# Defect formation energy and density of states near the Fermi level of point defects in crystals that contain copper

We calculate the defect formation energy and density of states near the Fermi level of 12 point defects in crystals that contain copper with PBEsol, using the unnamed plane-wave code, and collect the results in the table below.

```
crystal,crystal structure,defect,defect formation energy (eV),DOS within 0.4 eV of the Fermi level (states/eV per atom)
CaCuP,P6_3/mmc,"Ca vacancy, cell of 23 atoms",3.581,0.221
ZnCu,R-3m,"Cu vacancy, cell of 31 atoms",1.007,0.281
Cu3Ge,P6_3/mmc,"Cu-on-Ge antisite, cell of 24 atoms",-0.025,0.297
SrCu2O3,Cmmm,"Li interstitial, cell of 37 atoms",-1.372,0.307
ZnCu7,P2/m,"Zn vacancy, cell of 31 atoms",1.253,0.313
GaCu6Sn,P-6m2,"Cu vacancy (site 2 of 2), cell of 23 atoms",0.619,0.323
Al3Cu,C2/m,"Cu-on-Al antisite (next to 9 Al and 3 Cu), cell of 48 atoms",-0.292,0.341
Al3CuRu2,P4/mmm,"Al-on-Cu antisite, cell of 24 atoms",0.381,0.365
Al2Ni3Cu3,P-4m2,"Cu-on-Ni antisite (site 1 of 3), cell of 32 atoms",0.494,0.393
Al4CuIr,I422,"Cu vacancy, cell of 23 atoms",1.132,0.418
ScInCu,P6_3/mmc,"In vacancy, cell of 35 atoms",2.319,0.691
NbCuPd6,P4/mmm,"Cu-on-Pd antisite (next to 4 Cu and 8 Pd), cell of 32 atoms",0.058,0.702
```

The density of states near the Fermi level does not follow the defect formation energy in any clear way here. The density of states near the Fermi level ranges from 0.221 states/eV per atom for the Ca vacancy in CaCuP to 0.702 states/eV per atom for the Cu-on-Pd antisite in NbCuPd6. The defect energies assume neutral defects and atoms exchanged with the pure elements.